# Longitudinal speed of sound, volume per atom, Poisson's ratio and density for a set of crystals of space group Imm2

We have now completed PBEsol calculations in Quantum ESPRESSO for 13 crystals of space group Imm2, and the table below gives the resulting longitudinal speed of sound, volume per atom, Poisson's ratio and density for each of them.

| crystal | longitudinal speed of sound (km/s) | volume per atom (Å³) | Poisson's ratio | density (g/cm³) |
|---|---|---|---|---|
| Al3AsP2 | 7.0 | 21.21 | 0.273 | 2.84 |
| Al2BAsP2 | 7.6 | 17.95 | 0.250 | 3.11 |
| Al3SbAsP | 5.8 | 23.92 | 0.274 | 3.57 |
| BaSrLi2P2 | 5.0 | 23.19 | 0.199 | 3.59 |
| Al2GaSb2As | 4.7 | 26.83 | 0.263 | 4.56 |
| AlGa2SbAs2 | 4.8 | 24.69 | 0.254 | 4.91 |
| B3SbAsP | 7.6 | 14.19 | 0.164 | 5.07 |
| Ga3SbAsP | 4.8 | 23.61 | 0.249 | 5.12 |
| In3SbAsP | 4.0 | 29.18 | 0.299 | 5.43 |
| In2Se3 | 2.8 | 28.50 | 0.274 | 5.44 |
| In3Sb2P | 3.8 | 31.15 | 0.294 | 5.50 |
| In2Te3 | 2.7 | 34.81 | 0.262 | 5.84 |
| TiMoN2 | 9.6 | 9.58 | 0.202 | 7.45 |

The Poisson's ratio ranges from 0.164 for B3SbAsP up to 0.299 for In3SbAsP. As the Poisson's ratio becomes higher, the volume per atom generally becomes larger as well, though a few crystals may depart from this pattern. The comparison between Al3SbAsP and In2Te3 runs the other way. Although the Poisson's ratio of Al3SbAsP is higher, at 0.274 against 0.262, its volume per atom is smaller, at 23.92 Å³ against 34.81 Å³. For the series B3SbAsP 0.164, Al3SbAsP 0.274, Ga3SbAsP 0.249, In3SbAsP 0.299, in which one element is exchanged for heavier members of its group, the Poisson's ratio changes direction along the way.